Each row is one of 11 films that contain hafnium. The columns hold the minimum direct gap, mean nearest-neighbour distance and surface energy. We calculated them in the unnamed plane-wave code with PBEsol.

| crystal | crystal structure | film | minimum direct gap (eV) | mean nearest-neighbour distance (Å) | surface energy (J/m²) |
|---|---|---|---|---|---|
| HfSiO4(110) | I4_1/amd | 11.6 Å | 4.58 | 1.72 | 1.4 |
| HfTiSe4(010) | Pc | 6.5 Å | 1.04 | 2.45 | 0.4 |
| Na2HfZnO4(010) | C2/m | 7.8 Å | 1.77 | 2.07 | 1.5 |
| HfSnO4(100) | Cmmm | 13.6 Å | 1.59 | 2.02 | 1.0 |
| K4HfCS6(010) | Imm2 | 5.7 Å | 1.96 | 2.36 | 0.3 |
| Hf2CN4(11-20) | P-3m1 | 3.5 Å | 1.59 | 1.66 | 1.2 |
| HfO2(010) | Pnma | 4.9 Å | 4.65 | 2.01 | 1.1 |
| K2HfSb2S6(10-10) | P-3 | 5.9 Å | 0.97 | 2.61 | 0.4 |
| Ba2HfSe4(100) | I4/mmm | 7.7 Å | 0.99 | 2.75 | 0.5 |
| Hf2CoCuGe2(11-20) | R3m | 4.1 Å | 0.20 | 2.39 | 2.1 |
| Y2Hf2O7(010) | C2/m | 9.4 Å | 3.72 | 2.00 | 1.3 |

Compare the minimum direct gap with the mean nearest-neighbour distance. On the whole, a larger minimum direct gap comes with a smaller mean nearest-neighbour distance. The tendency does not always hold. For HfO2(010) the minimum direct gap is 4.65 eV, for Hf2CN4(11-20) it is 1.59 eV. The mean nearest-neighbour distance of HfO2(010) is 2.01 Å, which is larger than the 1.66 Å of Hf2CN4(11-20).

The mean minimum direct gap is 3.26 eV for the 5 crystals that contain oxygen. It is 1.12 eV for all the others. Of all crystals here, HfO2(010) has the largest minimum direct gap: 4.65 eV. Hf2CoCuGe2(11-20) has the smallest minimum direct gap: 0.20 eV.